The following values of minimum optical phonon frequency and density were obtained by calculation for 7 crystals of space group I-4m2 that contain oxygen. All calculations used PBEsol as implemented in VASP 6.6.1.

```json
[
  {"crystal": "HfSi2SnO8", "min. optical phonon at Γ (cm⁻¹)": 134.6, "density (g/cm³)": 6.213},
  {"crystal": "ZrGeO4", "min. optical phonon at Γ (cm⁻¹)": 153.3, "density (g/cm³)": 5.062},
  {"crystal": "ZrSi2SnO8", "min. optical phonon at Γ (cm⁻¹)": 129.1, "density (g/cm³)": 5.028},
  {"crystal": "TiSi2SnO8", "min. optical phonon at Γ (cm⁻¹)": 138.7, "density (g/cm³)": 4.761},
  {"crystal": "ZrSO", "min. optical phonon at Γ (cm⁻¹)": -347.2, "density (g/cm³)": 4.122},
  {"crystal": "Li2MgZrO4", "min. optical phonon at Γ (cm⁻¹)": -57.1, "density (g/cm³)": 4.078},
  {"crystal": "TiSiO4", "min. optical phonon at Γ (cm⁻¹)": 247.2, "density (g/cm³)": 3.849}
]
```

The minimum optical phonon frequency does not follow the density in any evident way here. Of all entries, TiSiO4 has the highest minimum optical phonon frequency (247.2 cm⁻¹) and ZrSO the lowest (-347.2 cm⁻¹). A remark on the table that follows: imaginary phonon frequencies are recorded as negative numbers. Their presence means that the structure is unstable in the form considered. Not all of these crystals are known to be obtainable. Such calculations cannot decide this, and some exist only in calculation.